The table below lists the entropy at 298 K, longitudinal speed of sound and density of states near the Fermi level of 12 crystals that contain calcium. All values were calculated with PBEsol in VASP 6.6.1.

```json
[
  {"crystal": "Ca3GeN", "structure": "Pm-3m", "entropy at 298 K (J/(K·mol of atoms))": 31.8, "longitudinal speed of sound (km/s)": 6.0, "DOS within 0.2 eV of the Fermi level (states/eV per atom)": 0.743},
  {"crystal": "CaRh2Ge2", "structure": "I4/mmm", "entropy at 298 K (J/(K·mol of atoms))": 31.7, "longitudinal speed of sound (km/s)": 5.2, "DOS within 0.2 eV of the Fermi level (states/eV per atom)": 0.319},
  {"crystal": "CaRu2Ge2", "structure": "I4/mmm", "entropy at 298 K (J/(K·mol of atoms))": 31.5, "longitudinal speed of sound (km/s)": 5.1, "DOS within 0.2 eV of the Fermi level (states/eV per atom)": 0.478},
  {"crystal": "CaRh2P2", "structure": "I4/mmm", "entropy at 298 K (J/(K·mol of atoms))": 27.3, "longitudinal speed of sound (km/s)": 6.2, "DOS within 0.2 eV of the Fermi level (states/eV per atom)": 0.568},
  {"crystal": "CaCu2Si2", "structure": "I4/mmm", "entropy at 298 K (J/(K·mol of atoms))": 28.4, "longitudinal speed of sound (km/s)": 6.2, "DOS within 0.2 eV of the Fermi level (states/eV per atom)": 0.302},
  {"crystal": "CaCdO2", "structure": "P4/mmm", "entropy at 298 K (J/(K·mol of atoms))": 24.4, "longitudinal speed of sound (km/s)": 6.1, "DOS within 0.2 eV of the Fermi level (states/eV per atom)": 0.098},
  {"crystal": "CaNi2", "structure": "cubic Laves", "entropy at 298 K (J/(K·mol of atoms))": 31.4, "longitudinal speed of sound (km/s)": 5.3, "DOS within 0.2 eV of the Fermi level (states/eV per atom)": 0.875},
  {"crystal": "CaHg2", "structure": "P6/mmm", "entropy at 298 K (J/(K·mol of atoms))": 50.9, "longitudinal speed of sound (km/s)": 2.7, "DOS within 0.2 eV of the Fermi level (states/eV per atom)": 0.491},
  {"crystal": "Ca2CdPd2", "structure": "Immm", "entropy at 298 K (J/(K·mol of atoms))": 40.3, "longitudinal speed of sound (km/s)": 4.1, "DOS within 0.2 eV of the Fermi level (states/eV per atom)": 0.407},
  {"crystal": "CaSi", "structure": "Cmcm", "entropy at 298 K (J/(K·mol of atoms))": 28.1, "longitudinal speed of sound (km/s)": 6.7, "DOS within 0.2 eV of the Fermi level (states/eV per atom)": 0.464},
  {"crystal": "CaPd2Si2", "structure": "I4/mmm", "entropy at 298 K (J/(K·mol of atoms))": 30.3, "longitudinal speed of sound (km/s)": 5.4, "DOS within 0.2 eV of the Fermi level (states/eV per atom)": 0.529},
  {"crystal": "CaGe", "structure": "Cmcm", "entropy at 298 K (J/(K·mol of atoms))": 35.1, "longitudinal speed of sound (km/s)": 5.1, "DOS within 0.2 eV of the Fermi level (states/eV per atom)": 0.438}
]
```

- In most cases, a higher entropy at 298 K goes together with a lower longitudinal speed of sound.
- Ca3GeN is an exception to this trend: its entropy at 298 K is higher than that of CaRu2Ge2 (31.8 J/(K·mol of atoms) against 31.5 J/(K·mol of atoms)), yet its longitudinal speed of sound is higher (6.0 km/s against 5.1 km/s).
- CaSi and CaCdO2 are likewise an exception, since CaSi has the higher entropy at 298 K, 28.1 J/(K·mol of atoms) compared with 24.4 J/(K·mol of atoms), but a longitudinal speed of sound that is higher: 6.7 km/s compared with 6.1 km/s.
- The entropy at 298 K ranges from 24.4 J/(K·mol of atoms) for CaCdO2 to 50.9 J/(K·mol of atoms) for CaHg2.